The table lists the density of states near the Fermi level and work function of 11 films that contain molybdenum. All values were calculated with PBEsol in SIESTA. Structure relaxation was done earlier, with PBE.

| crystal | crystal structure | film | DOS within 0.2 eV of the Fermi level (states/eV per atom) | work function (eV) |
|---|---|---|---|---|
| Nb2WMo(010) | Cmm2 | 6.9 Å | 1.11 | 4.33 |
| Ta4Mo2SiC5(100) | – | 10 Å, Mo at the surface | 0.37 | 4.34 |
| NbMo6(111) | – | 13 Å, Nb at the surface | 0.93 | 3.08 |
| Nb2Mo3(100) | C2/m | 6.5 Å | 1.19 | 3.76 |
| AuMo6(111) | – | 13 Å, Au at the surface | 0.70 | 4.39 |
| NbMoAs4(100) | C2/m | 4.2 Å | 1.02 | 4.27 |
| WMoSi4(100) | C2/m | 12.2 Å | 0.46 | 4.49 |
| MoSiGe(110) | I4mm | 11.6 Å | 0.55 | 4.17 |
| Ta2WMo2(100) | C2/m | 13.1 Å | 0.74 | 3.68 |
| MoGe2(010) | Pnma | 7.0 Å | 0.47 | 4.43 |
| MoB2(11-20) | R-3m | 6.0 Å | 0.46 | 4.79 |

Sort the crystals by density of states near the Fermi level. The work function then mostly falls. So a higher density of states near the Fermi level tends to mean a smaller work function. Not every pair follows the trend. Take Nb2WMo(010) and Ta2WMo2(100), with a density of states near the Fermi level of 1.11 states/eV per atom and 0.74 states/eV per atom. The work function values are 4.33 eV and 3.68 eV. So the work function of Nb2WMo(010) is larger, against the trend. Compare Nb2Mo3(100) and NbMo6(111) as well. The density of states near the Fermi level is 1.19 states/eV per atom for Nb2Mo3(100) and 0.93 states/eV per atom for NbMo6(111). The higher density of states near the Fermi level thus belongs to Nb2Mo3(100). Even so, the work function of Nb2Mo3(100) (3.76 eV) is larger than that of NbMo6(111) (3.08 eV).